## Results for crystals of three elements: isotopically pure lattice thermal conductivities at 300 K

For 10 crystals of three elements, the isotopically pure lattice thermal conductivities at 300 K were calculated in VASP at the r2SCAN level and are listed in the table. Mean atomic masses come directly from the formulas, not from the calculations.

```
crystal   structure  lattice thermal conductivity at 300 K, single isotopes (W/(m K))  mean atomic mass (u)
MgZn2O3        P3m1                                                              39.6                    34
Ga4AsN3       P-43m                                                              35.1                    49
Zn2SO        Pmc2_1                                                              18.1                    45
Mg3ZnSe4      P-43m                                                              17.2                    57
MgAl2Se4      I-42m                                                              13.8                    56
MgTiO3          R3c                                                              13.3                    24
MgCd2Te3       P3m1                                                               5.5                   105
Cd2TeS        P-4m2                                                               4.9                    96
BaPdTe       I4_1md                                                               2.0                   124
ZnHg3S4       P-43m                                                               0.9                    99
```

Of all entries, MgZn2O3 reaches the highest isotopically pure lattice thermal conductivity at 300 K with 39.6 W/(m K), while ZnHg3S4 stays at 0.9 W/(m K), the lowest value listed. The isotopically pure lattice thermal conductivity at 300 K and the mean atomic mass tend to move in opposite directions: where the isotopically pure lattice thermal conductivity at 300 K is higher, the mean atomic mass is usually lower. Ga4AsN3 goes against this tendency. Its isotopically pure lattice thermal conductivity at 300 K is higher than that of MgTiO3 (35.1 W/(m K) against 13.3 W/(m K)), yet its mean atomic mass is higher (49 u against 24 u). The mean isotopically pure lattice thermal conductivity at 300 K is 4.1 W/(m K) for the 3 crystals that contain tellurium and 19.7 W/(m K) for all others.